The table below covers 13 point defects in crystals that contain silicon. Its columns give the defect formation energy, outward shift of the neighbours and density of states near the Fermi level. None of these values was measured. They come from r2SCAN calculations in the unnamed plane-wave code.

| crystal | crystal structure | defect | defect formation energy (eV) | mean outward shift of neighbours (Å) | DOS within 0.4 eV of the Fermi level (states/eV per atom) |
|---|---|---|---|---|---|
| Si7Ge2SnC6 | Pm | Sn-on-Si antisite (site 7 of 7), cell of 32 atoms | 2.426 | 0.16 | 0.094 |
| TaSi4C5 | R3m | C vacancy (site 2 of 5), cell of 39 atoms | 1.142 | -0.14 | 0.156 |
| Si6GeSnC6 | R3m | C vacancy (site 5 of 6), cell of 41 atoms | 3.656 | 0.00 | 0.161 |
| Si3Sn | C2 | Sn vacancy, cell of 31 atoms | 2.728 | -0.73 | 0.162 |
| ZrTiSi4 | Amm2 | Ti vacancy, cell of 29 atoms | 3.031 | -0.09 | 0.236 |
| Pt8Si5Ge3 | Cm | Pt-on-Ge antisite (site 2 of 3), cell of 32 atoms | 0.487 | 0.03 | 0.237 |
| SrAg2Si2 | I4/mmm | Ag-on-Si antisite, cell of 25 atoms | 0.698 | 0.18 | 0.311 |
| TaW2Si6 | C2/m | Si vacancy (next to 5 Si, 3 Ta and 2 W), cell of 26 atoms | 2.865 | 0.01 | 0.317 |
| LaPt3Si | P4mm | Si vacancy, cell of 29 atoms | 2.524 | -0.10 | 0.376 |
| HfTiSi4 | F222 | Si vacancy (14-fold site), cell of 35 atoms | 2.155 | -0.03 | 0.380 |
| HfTi7Si8 | Pm | Ti vacancy (site 1 of 7), cell of 31 atoms | 3.513 | -0.06 | 0.444 |
| TiPdSi2 | Pmc2_1 | Si vacancy (next to 3 Pd, 2 Si and 4 Ti), cell of 31 atoms | 0.984 | -0.05 | 0.503 |
| Ta5Si3 | P6_3/mcm | Ta vacancy (8-fold site), cell of 31 atoms | 1.916 | -0.09 | 0.605 |

The highest defect formation energy belongs to the C vacancy in Si6GeSnC6 (3.656 eV). The lowest defect formation energy belongs to the Pt-on-Ge antisite in Pt8Si5Ge3 (0.487 eV). Knowing the defect formation energy of a crystal in this table does not tell you much about its outward shift of the neighbours. We treat the defects as neutral. Atoms added or removed are exchanged with the pure elements, and the energies are given on that basis.